The Poisson's ratio, transverse speed of sound and Young's modulus of crystals of space group Cm as calculated

This table holds calculated Poisson's ratio, transverse speed of sound and Young's modulus for 16 crystals of space group Cm. I ran the calculations in MACE at the MACE-MPA-0 level.

```
crystal,Poisson's ratio,transverse speed of sound (km/s),Young's modulus (GPa)
Mg3Cd3Se4S2,0.3449,1.977,41.9
Al3Cu4AgPt2,0.3453,2.082,107.0
GaInAs2,0.3080,2.165,63.8
AlGa2BSb4,0.3063,2.199,65.1
Ta2Nb4O15,0.3581,2.318,83.8
Si3Ge9Sn4,0.3023,2.343,70.6
Mg3HgO4,0.3442,2.512,87.9
K3TaNb2O9,0.3383,2.690,99.7
TaNbAs4,0.2659,3.018,201.7
Ta3Nb4VC5N3,0.3607,3.021,245.5
TaWSi2Ge2,0.2181,3.537,320.8
VW2SiGe5,0.1845,3.574,304.0
ZrNb2CrN4,0.3247,3.766,275.5
HfTiTa2Si8,0.2350,3.784,267.0
LaY3Si6N8O6,0.2695,4.510,228.0
Si11Ge,0.2450,4.529,129.8
```

The transverse speed of sound tends to grow with the Young's modulus, with some exceptions. The tendency does not hold for TaWSi2Ge2 and Si11Ge. The Young's modulus of TaWSi2Ge2 is higher (320.8 GPa against 129.8 GPa), but its transverse speed of sound (3.537 km/s) is lower than that of Si11Ge (4.529 km/s).